### Table of shear modulus and elastic constant C13 for crystals of three elements

The following table contains the shear modulus and elastic constant C13 of 18 crystals of three elements. None of the values are measured. They were obtained from calculations with PET-OMat-S in UPET 0.3.1.

| crystal | shear modulus (GPa) | C13 (GPa) |
|---|---|---|
| CuPtIr (P3m1) | 96 | 152.89 |
| NaLaPt10 (P6/mmm) | 68 | 123.92 |
| CoCu5Ag2 (P3m1) | 41 | 82.50 |
| Zr3Hf2Pb (P-6m2) | 44 | 50.10 |
| MgAgP (P-62m) | 19 | 49.73 |
| Y2BiSb (R-3m) | 28 | 40.82 |
| Al3CoCu (P3m1) | 77 | 57.48 |
| MnNi5Pt6 (P4/mmm) | 93 | 177.98 |
| CdSnS2 (R-3m) | 22 | 46.56 |
| Mg6TeS5 (P3m1) | 17 | 36.93 |
| ScGaN2 (P4/mmm) | 132 | 122.18 |
| Co3PdPt3 (R3) | 72 | 95.55 |
| Zn3Te2Se (P3m1) | 22 | 24.11 |
| Li18Si3Sn5 (P3m1) | 21 | 3.88 |
| Fe2TeSe (P-3m1) | 29 | 63.68 |
| Cd6SnSe7 (I4/mmm) | 27 | 35.06 |
| NbAl2Ru (I-4m2) | 45 | 145.09 |
| Mn4Co3Pd (P4/mmm) | 75 | 177.78 |

In this set, MnNi5Pt6 stands at the top in elastic constant C13, with 177.98 GPa, and Li18Si3Sn5 at the bottom, with 3.88 GPa. Crystals with a higher shear modulus tend to have a higher elastic constant C13 as well, although the relation is not strict. Not every pair follows this rule. With 77 GPa against 45 GPa, Al3CoCu has a higher shear modulus than NbAl2Ru, but its elastic constant C13 is lower: 57.48 GPa compared with 145.09 GPa. Likewise, ScGaN2 has a higher shear modulus than Mn4Co3Pd (132 GPa and 75 GPa, respectively), and yet its elastic constant C13 is lower, with 122.18 GPa compared with 177.78 GPa. The mean elastic constant C13 is 137.58 GPa among the 4 crystals that contain platinum and 66.85 GPa among those that do not.